## Results for films that contain germanium: ionisation energy, electron affinity and band gap

Below are the ionisation energy, electron affinity and band gap of 10 films that contain germanium. None of these values is measured: each was calculated with r2SCAN, using GPAW 26.7.0. Before these calculations, all structures were relaxed using PBE.

```
crystal          crystal structure                               film  ionisation energy (eV)  electron affinity (eV)  band gap (eV)
GeO2(100)                   rutile                              4.5 Å                     9.0                   6.066          2.954
SiGe3(11-20)                  P3m1                   12.0 Å, H-capped                     4.6                   3.464          1.130
SiGe(110)              zinc blende                   21.8 Å, H-capped                     4.6                   3.564          1.020
GeTe(11-20)                    R3m                              4.2 Å                     4.7                   4.104          0.643
CdGe2Te3(11-20)                  –            13 Å, Cd at the surface                     4.8                   4.155          0.641
GeSn(110)              zinc blende                   11.0 Å, H-capped                     4.6                   4.014          0.593
Ge4Cl(0001)                      –  13 Å, H-capped, Cl at the surface                     6.1                   5.794          0.330
Ge2SnTe3(11-20)                  –            13 Å, Sn at the surface                     4.2                   3.889          0.321
Ge4F(0001)                       –   13 Å, H-capped, F at the surface                     7.2                   6.928          0.296
BeGeAsP(11-20)                 R3m                              9.5 Å                     5.2                   5.011          0.216
```

At the top of the range for electron affinity is Ge4F(0001), with 6.928 eV. At the bottom is SiGe3(11-20), with 3.464 eV. The electron affinity and the ionisation energy broadly move together. A crystal with a larger electron affinity will usually have a higher ionisation energy, though not always. The trend does not hold everywhere. Compare Ge2SnTe3(11-20) and SiGe3(11-20), with an electron affinity of 3.889 eV and 3.464 eV respectively. Although Ge2SnTe3(11-20) has the larger electron affinity, its ionisation energy of 4.2 eV is lower than the 4.6 eV found for SiGe3(11-20).